The table below lists the maximum atomic spin moment and gap between filled and empty levels of 9 point defects in crystals that contain oxygen, all calculated with PBEsol in Quantum ESPRESSO 7.5. The crystal structures were relaxed beforehand with PBE, a different method from the one used for these values.

```json
[
  {"crystal": "SiO2", "crystal structure": "I-42d", "defect": "Ag-doped, cell of 24 atoms", "max. spin moment of an atom (μB)": 0.75, "gap between filled and empty levels (eV)": 0.392},
  {"crystal": "MoBr2O2", "crystal structure": "–", "defect": "25% Cl, sheet", "max. spin moment of an atom (μB)": 0.25, "gap between filled and empty levels (eV)": 0.111},
  {"crystal": "Al2O3", "crystal structure": "R-3c", "defect": "Pb-doped, cell of 40 atoms", "max. spin moment of an atom (μB)": 0.14, "gap between filled and empty levels (eV)": 0.080},
  {"crystal": "AlGaO3", "crystal structure": "Cm", "defect": "16.7% N", "max. spin moment of an atom (μB)": 0.58, "gap between filled and empty levels (eV)": 0.022},
  {"crystal": "HfO2", "crystal structure": "P2_1/c", "defect": "Hf vacancy, cell of 23 atoms", "max. spin moment of an atom (μB)": 0.75, "gap between filled and empty levels (eV)": 0.000},
  {"crystal": "TiVO3", "crystal structure": "R-3", "defect": "Hf-doped, cell of 40 atoms", "max. spin moment of an atom (μB)": 1.53, "gap between filled and empty levels (eV)": 0.000},
  {"crystal": "SnSiO4", "crystal structure": "I4_1/amd", "defect": "Sn vacancy, cell of 35 atoms", "max. spin moment of an atom (μB)": 0.43, "gap between filled and empty levels (eV)": 0.000},
  {"crystal": "Y2TaNbO8", "crystal structure": "P2", "defect": "Nb-on-Y antisite (site 2 of 2), cell of 24 atoms", "max. spin moment of an atom (μB)": 0.70, "gap between filled and empty levels (eV)": 0.000},
  {"crystal": "Li2TaNbO6", "crystal structure": "R3", "defect": "F interstitial, cell of 41 atoms", "max. spin moment of an atom (μB)": 0.16, "gap between filled and empty levels (eV)": 0.000}
]
```

Hf-doped TiVO3 has the largest maximum atomic spin moment in the table, at 1.53 μB, and Pb-doped Al2O3 the smallest, at 0.14 μB. There is no clear trend linking gap between filled and empty levels and maximum atomic spin moment among these crystals.